Crystals that contain indium: band gaps

Listed below are 13 crystals that contain indium together with their band gaps, as obtained from calculations with HSE06 in the unnamed code. The geometries were not optimized with the present method. They had been relaxed with r2SCAN in advance. No calculation is involved in the mean atomic mass, which is fixed by the chemical formula.

| crystal | structure | band gap (eV) | mean atomic mass (u) |
|---|---|---|---|
| InAuPd2Sn | P3m1 | 0.0 | 129 |
| InCuSn2 | P4/mmm | 0.0 | 104 |
| K2InBO4 | F-43m | 3.7 | 33 |
| YSc2Ga2InN6 | Cm | 2.5 | 43 |
| AlGaIn3Sb5 | R3m | 0.3 | 105 |
| Al3In2As2P3 | R3m | 1.6 | 55 |
| In2CuAgTe4 | I-4 | 0.9 | 114 |
| Ga3InSb2As2 | P3m1 | 0.0 | 90 |
| MgGaInO4 | R3m | 3.8 | 39 |
| In6Pt | P4/mmm | 0.0 | 126 |
| ZrInNi4 | F-43m | 0.0 | 73 |
| InCu4Au | F-43m | 0.0 | 94 |
| In6As5P | Cm | 0.5 | 91 |

As a rule, though not without exceptions, a higher mean atomic mass is accompanied by a smaller band gap. The trend does not hold for all pairs. The mean atomic mass of In2CuAgTe4 is higher than that of ZrInNi4 (114 u against 73 u), but its band gap is larger (0.9 eV against 0.0 eV).